**Computed electron affinity, minimum direct gap and ionisation energy of films that contain lead**

The following table holds the electron affinity, minimum direct gap and ionisation energy of 11 films that contain lead. All values come from calculations with LDA in GPAW 26.7.0. We first relax all structures with PBE and then run the calculations on them.

| crystal | crystal structure | film | electron affinity (eV) | minimum direct gap (eV) | ionisation energy (eV) |
|---|---|---|---|---|---|
| Si3Pb2C5(100) | C2 | 15.0 Å | 3.4 | 1.0 | 4.357 |
| SnPb2SeS2(11-20) | P3m1 | 8.5 Å | 3.8 | 1.1 | 4.708 |
| SnPbSe2(100) | P4/nmm | 8.7 Å | 4.0 | 0.8 | 4.745 |
| PbS(001) | rock salt | 18.0 Å | 3.8 | 1.0 | 4.781 |
| SnPbSeS(11-20) | R3m | 8.5 Å | 3.8 | 1.1 | 4.800 |
| Pb2SeS(110) | P4mm | 18.4 Å | 4.0 | 0.9 | 4.824 |
| Pb5TeS4(110) | C2/m | 8.2 Å | 3.9 | 1.0 | 4.905 |
| Pb2TeSe(11-20) | R-3m | 4.5 Å | 3.6 | 1.4 | 4.934 |
| CdPbTeSe(11-20) | R3m | 8.7 Å | 3.7 | 1.8 | 5.270 |
| TiSnPb2O6(100) | I4/m | 11.4 Å | 4.3 | 2.1 | 6.261 |
| PbF2(111) | fluorite | 3.5 Å | 3.3 | 4.0 | 6.693 |

The minimum direct gap is largest for PbF2(111), at 4.0 eV, and smallest for SnPbSe2(100), at 0.8 eV. Crystals with a larger minimum direct gap mostly have a higher ionisation energy as well. A case that does not fit is the comparison of SnPb2SeS2(11-20) (minimum direct gap 1.1 eV, ionisation energy 4.708 eV) with Pb2SeS(110) (minimum direct gap 0.9 eV, ionisation energy 4.824 eV), where the larger minimum direct gap is accompanied by a lower ionisation energy. A further exception appears for Si3Pb2C5(100) and SnPbSe2(100). Although Si3Pb2C5(100) has the larger minimum direct gap, with 1.0 eV against 0.8 eV for SnPbSe2(100), the calculation gives Si3Pb2C5(100) an ionisation energy of 4.357 eV, which is lower than the 4.745 eV of SnPbSe2(100).